Computed ionisation energy, band gap and mean nearest-neighbour distance of films with (001) faces that contain oxygen

Using optB88-vdW in CP2K, we computed the ionisation energy, band gap and mean nearest-neighbour distance of 6 films with (001) faces that contain oxygen. The table summarizes these results.

| crystal | crystal structure | film | ionisation energy (eV) | band gap (eV) | mean nearest-neighbour distance (Å) |
|---|---|---|---|---|---|
| GeO2(001) | – | 9 Å, O at the surface | 8.18 | 2.01 | 1.7383 |
| ZnWO4(001) | P2/c | 4.9 Å | 8.15 | 3.93 | 1.8076 |
| HfO2(001) | P2_1/c | 5.2 Å | 7.44 | 4.20 | 1.9717 |
| Ge5S2O8(001) | – | 9 Å, S at the surface | 7.05 | 1.45 | 1.8093 |
| Ge5Se2O8(001) | – | 9 Å, Se at the surface | 6.45 | 1.12 | 1.8294 |
| ZrTiO4(001) | P2_12_12 | 11.4 Å | 4.82 | 2.46 | 1.9584 |

A larger mean nearest-neighbour distance usually goes with a lower ionisation energy in this set. An exception appears for HfO2(001) and Ge5Se2O8(001). Their mean nearest-neighbour distances are 1.9717 Å and 1.8294 Å, so the mean nearest-neighbour distance of HfO2(001) is larger. Their ionisation energies are 7.44 eV and 6.45 eV, so the ionisation energy of HfO2(001) is higher.